Table of net spin moment per atom outside the frozen 4f shells, volume per atom and formation energy for crystals that contain boron

Here the calculated net spin moment per atom outside the frozen 4f shells, volume per atom and formation energy are shown for 11 crystals that contain boron. The values come from PBE calculations carried out in VASP 6.6.1.

| crystal | structure | net moment per atom, without frozen 4f (μB) | volume per atom (Å³) | formation energy (eV/atom) |
|---|---|---|---|---|
| TbNi12B6 | R-3m | 0.000 | 10.05 | -0.39 |
| Pr3Fe8B6 | Fmmm | 0.000 | 12.05 | -0.26 |
| TmNiB4 | Pbam | 0.000 | 9.40 | -0.56 |
| Dy3Cr3B | Fdd2 | 0.000 | 18.73 | 0.43 |
| TbNi4B | P6/mmm | 0.000 | 12.39 | -0.49 |
| Pr3Fe4RhB2 | P4/mbm | 0.710 | 16.93 | -0.01 |
| Nd5Co21B4 | P6/mmm | 0.722 | 13.11 | -0.18 |
| Ho5Co21B4 | P6/mmm | 0.739 | 12.55 | -0.27 |
| Ho2VMn5B2 | P4/mbm | 0.849 | 13.25 | -0.12 |
| TmFe4B | P6/mmm | 1.274 | 12.77 | -0.26 |
| Sm3Fe13B2 | P6/mmm | 1.436 | 13.77 | -0.12 |

Of the crystals in the table, Dy3Cr3B has the highest formation energy, at 0.43 eV/atom, and TmNiB4 has the lowest, at -0.56 eV/atom. Across most of the table, the crystals with a higher formation energy are also the ones with a larger volume per atom.

One exception is Pr3Fe8B6 compared with Ho5Co21B4: its formation energy is higher, -0.26 eV/atom against -0.27 eV/atom, but its volume per atom of 12.05 Å³ is smaller than the 12.55 Å³ of Ho5Co21B4. Taken together, the 3 crystals in the table that contain nickel have a mean formation energy of -0.48 eV/atom. For the other crystals, the mean is -0.10 eV/atom.